# Computed density of states near the Fermi level, degree of spin polarisation near the Fermi level and net spin moment per atom for crystals of space group P-3m1

Using WC in FLEUR MaX-R8.1, we computed the density of states near the Fermi level, degree of spin polarisation near the Fermi level and net spin moment per atom of 9 crystals of space group P-3m1. The table summarizes what came out. Structural relaxation was done separately, with PBEsol, ahead of the calculations reported here.

\begin{tabular}{lrrr}
\hline
crystal & DOS within 0.2 eV of the Fermi level (states/eV per atom) & degree of spin polarisation (\%) & net moment per atom (μB) \\
\hline
Pr2TeO2 & 3.435 & 100.0 & 0.8 \\
Pr2SeO2 & 3.375 & 100.0 & 0.8 \\
Fe3Co2Ni & 1.223 & 76.2 & 2.0 \\
Fe2Co3Pt & 0.904 & 42.5 & 1.7 \\
EuMn2P2 & 0.842 & 37.8 & 2.1 \\
VMnSb2 & 0.871 & 27.8 & 1.1 \\
HfCrN2 & 0.336 & 27.2 & 0.6 \\
MnFe3Co2 & 1.001 & 25.7 & 2.1 \\
Cs2HfTiBr6 & 0.326 & 20.1 & 0.2 \\
\hline
\end{tabular}

In most rows, a higher density of states near the Fermi level is paired with a higher degree of spin polarisation near the Fermi level. Treat this as a tendency, not a rule. MnFe3Co2 and EuMn2P2 go against this tendency. The density of states near the Fermi level of MnFe3Co2 (1.001 states/eV per atom) is higher than that of EuMn2P2 (0.842 states/eV per atom), yet its degree of spin polarisation near the Fermi level (25.7 %) is lower than the degree of spin polarisation near the Fermi level of EuMn2P2 (37.8 %). Of the crystals listed, Pr2TeO2 has the highest density of states near the Fermi level (3.435 states/eV per atom) and Cs2HfTiBr6 has the lowest density of states near the Fermi level (0.326 states/eV per atom).